The table lists electron affinity and band gap for 9 films that contain oxygen. All values were calculated with PBE in Quantum ESPRESSO. Geometries were not relaxed here. They were taken from a relaxation with r2SCAN.

| crystal | crystal structure | film | electron affinity (eV) | band gap (eV) |
|---|---|---|---|---|
| PbSO3(010) | P2_1/m | 8.0 Å | 3.416 | 2.5 |
| SiO2(100) | P4_12_12 | 10.1 Å | 4.221 | 2.5 |
| HfSnO4(110) | I4_1md | 9.6 Å | 5.351 | 2.5 |
| NaLaO2(11-20) | R-3m | 7.2 Å | 1.334 | 2.4 |
| LaCuO2(11-20) | R-3m | 3.8 Å | 1.732 | 2.3 |
| NaNO2(100) | Imm2 | 8.9 Å | 3.159 | 2.3 |
| MgZnO2(11-20) | P-6m2 | 7.0 Å | 3.378 | 1.4 |
| ZrSiGe2O8(100) | Cmmm | 9.3 Å | 5.735 | 1.1 |
| ZrSeO(100) | P4/nmm | 9.1 Å | 4.129 | 1.1 |

There is no clear link between electron affinity and band gap here.